For 8 crystals that contain zirconium, we calculated the density, mean nearest-neighbour distance and density of states near the Fermi level with TPSS, using VASP. The results are given below.

| crystal | density (g/cm³) | mean nearest-neighbour distance (Å) | DOS within 0.2 eV of the Fermi level (states/eV per atom) |
|---|---|---|---|
| CaZrP2 (R-3m) | 3.8 | 2.72 | 0.146 |
| CaZrAs2 (R-3m) | 5.1 | 2.81 | 0.163 |
| CaZrSb2 (R-3m) | 5.5 | 3.00 | 0.242 |
| CaZrBi2 (R-3m) | 7.6 | 3.06 | 0.270 |
| ZrMoN2 (P-3m1) | 8.0 | 2.23 | 0.300 |
| ZrTi2NiSi4 (Pm) | 4.9 | 2.42 | 0.582 |
| ZrRuSb (half-Heusler) | 8.3 | 2.73 | 1.377 |
| CeZr (R-3m) | 7.8 | 3.24 | 2.335 |

The mean nearest-neighbour distance and the density of states near the Fermi level show no clear relation in this set. CaZrP2 and ZrRuSb are close in mean nearest-neighbour distance (2.72 Å versus 2.73 Å) but differ clearly in density of states near the Fermi level (0.146 states/eV per atom versus 1.377 states/eV per atom). Along the series CaZrP2 2.72 Å, CaZrAs2 2.81 Å, CaZrSb2 3.00 Å, CaZrBi2 3.06 Å, each step down the group raises the mean nearest-neighbour distance. The mean nearest-neighbour distance spans from 2.23 Å for ZrMoN2 to 3.24 Å for CeZr.